# Crystals that contain cadmium and their calculated Fermi velocity, density and volume per atom

The table below lists the Fermi velocity, density and volume per atom of 6 crystals that contain cadmium, as calculated with PBEsol in VASP. The mean atomic mass is not a calculated result. It follows directly from the chemical formula.

<table>
<tr><th>crystal</th><th>structure</th><th>mean Fermi velocity (×10⁵ m/s)</th><th>density (g/cm³)</th><th>volume per atom (Å³)</th><th>mean atomic mass (u)</th></tr>
<tr><td>NaCd</td><td>Pmmn</td><td>9.4</td><td>4.7</td><td>24.08</td><td>68</td></tr>
<tr><td>Ti2CdPb</td><td>Pmmm</td><td>3.1</td><td>9.1</td><td>18.94</td><td>104</td></tr>
<tr><td>LiMgCdPd</td><td>F-43m</td><td>9.5</td><td>6.3</td><td>16.52</td><td>63</td></tr>
<tr><td>ZnCdPt2</td><td>P4/mmm</td><td>10.5</td><td>15.4</td><td>15.32</td><td>142</td></tr>
<tr><td>TbGaCd2</td><td>Heusler</td><td>1.4</td><td>8.8</td><td>21.46</td><td>113</td></tr>
<tr><td>CdPd2Pt</td><td>C2/m</td><td>3.3</td><td>13.8</td><td>15.61</td><td>130</td></tr>
</table>

As a broad tendency, the crystals with a larger volume per atom are the ones with a lower density, though not in every case. The comparison between Ti2CdPb and LiMgCdPd departs from this pattern, since Ti2CdPb has the larger volume per atom, 18.94 Å³ against 16.52 Å³, while its density is higher, 9.1 g/cm³ against 6.3 g/cm³. The atoms of Ti2CdPb take up more room than those of LiMgCdPd, yet Ti2CdPb is denser. The reason lies in their mass, since the mean atomic mass is 104 u for Ti2CdPb and only 63 u for LiMgCdPd, and density follows from mass divided by volume per atom. The largest volume per atom in this set belongs to NaCd (24.08 Å³), and the smallest volume per atom belongs to ZnCdPt2 (15.32 Å³).